Calculated values of the Poisson's ratio and shear modulus for 7 crystals that contain silver are collected in the table. The calculations used EAM in LAMMPS.

\begin{tabular}{lrr}
\hline
crystal & Poisson's ratio & shear modulus (GPa) \\
\hline
AlCoAg (P3m1) & 0.34 & 46.48 \\
Ag3Pd (Cu3Au type) & 0.35 & 36.65 \\
NiAg4 (I4/m) & 0.36 & 36.40 \\
TiAg3 (Imm2) & 0.36 & 33.03 \\
NiCu2Ag (P-3m1) & 0.38 & 29.90 \\
AgPb (CsCl type) & 0.43 & 10.60 \\
Ag3Pb (Fm-3m) & 0.43 & 12.30 \\
\hline
\end{tabular}

On the whole, the shear modulus is lower where the Poisson's ratio is higher.